**Band gap and ionisation energy computed for films that contain tellurium**

Using VASP at the HSE06 level, we obtain the band gap and ionisation energy for 9 films that contain tellurium. The table below summarizes them. We take the crystal structures from relaxations carried out beforehand with PBEsol.

<table>
<tr><th>crystal</th><th>crystal structure</th><th>film</th><th>band gap (eV)</th><th>ionisation energy (eV)</th></tr>
<tr><td>Pb3TeSeS(100)</td><td>I4mm</td><td>6.5 Å</td><td>0.9</td><td>4.776</td></tr>
<tr><td>TaBiTe4(100)</td><td>Pmn2_1</td><td>7.7 Å</td><td>1.0</td><td>5.155</td></tr>
<tr><td>MgTe(11-20)</td><td>wurtzite</td><td>11.4 Å</td><td>3.5</td><td>6.428</td></tr>
<tr><td>SnPb2Te2Se(10-10)</td><td>P-3m1</td><td>7.7 Å</td><td>1.0</td><td>5.090</td></tr>
<tr><td>BaAl2Te4(100)</td><td>I422</td><td>8.5 Å</td><td>2.9</td><td>6.001</td></tr>
<tr><td>CaTe(110)</td><td>rock salt</td><td>4.5 Å</td><td>3.0</td><td>5.245</td></tr>
<tr><td>SnPb4TeSe4(11-20)</td><td>R3m</td><td>4.3 Å</td><td>1.9</td><td>4.997</td></tr>
<tr><td>PbTe(001)</td><td>rock salt</td><td>19.3 Å</td><td>1.4</td><td>4.885</td></tr>
<tr><td>LiSbTe2(100)</td><td>P-42_1m</td><td>7.3 Å</td><td>1.3</td><td>5.374</td></tr>
</table>

The table shows a general tendency for the band gap to rise as the ionisation energy rises. One exception concerns TaBiTe4(100) and PbTe(001): TaBiTe4(100) has the higher ionisation energy, 5.155 eV compared with 4.885 eV, but its band gap, 1.0 eV, is smaller than the 1.4 eV of PbTe(001).